## Table of elastic constant C11, longitudinal speed of sound and density for crystals of space group P3m1

Here you find calculated elastic constant C11, longitudinal speed of sound and density for 17 crystals of space group P3m1. The method is SevenNet-l3i5, and the program is SevenNet. The mean atomic mass is taken from the formula. It is not a result of the calculations.

```
crystal      C11 (GPa)  longitudinal speed of sound (km/s)  mean atomic mass (u)  density (g/cm³)
NbMo3CN3        490.66                                7.65                  54.3            8.544
Cr2WMoN4        475.85                                6.82                  55.0            9.762
HfVCN           442.97                                6.66                  63.9           10.042
TaNbN           374.91                                5.65                  96.0           11.590
Si7PbC8         361.56                                8.62                  31.2            4.571
TaNbC           352.45                                5.64                  95.3           11.151
NbSiC2          291.32                                7.46                  36.3            4.859
CaZn3O4         153.12                                5.54                  37.5            4.560
InCoAu2         131.88                                3.22                 141.9           13.705
MgZnCdS3         86.56                                4.82                  49.7            3.576
AlBBiAs          81.29                                3.85                  80.4            5.880
MgZnCdSe3        73.40                                3.93                  73.2            4.527
Hg3SeS2          64.92                                2.96                 124.1            7.278
MgZnCdTe3        58.11                                3.36                  97.5            4.839
AlGa4InSb6       56.18                                3.28                  95.9            5.127
AlGa3In2Sb6      55.94                                3.20                  99.7            5.138
GaInBiAs         47.59                                2.96                 117.1            6.085
```

Crystals with a higher longitudinal speed of sound tend to have a higher elastic constant C11 as well. Compare Si7PbC8 (longitudinal speed of sound 8.62 km/s, elastic constant C11 361.56 GPa) with Cr2WMoN4 (longitudinal speed of sound 6.82 km/s, elastic constant C11 475.85 GPa). Si7PbC8 has the higher longitudinal speed of sound, yet the lower elastic constant C11. In the series MgZnCdS3 86.56 GPa, MgZnCdSe3 73.40 GPa, MgZnCdTe3 58.11 GPa, one element is replaced by the next one down its group. Each time, the elastic constant C11 decreases. For TaNbN and CaZn3O4, the longitudinal speed of sound is close: 5.65 km/s versus 5.54 km/s. The elastic constant C11 is not close: 374.91 GPa versus 153.12 GPa.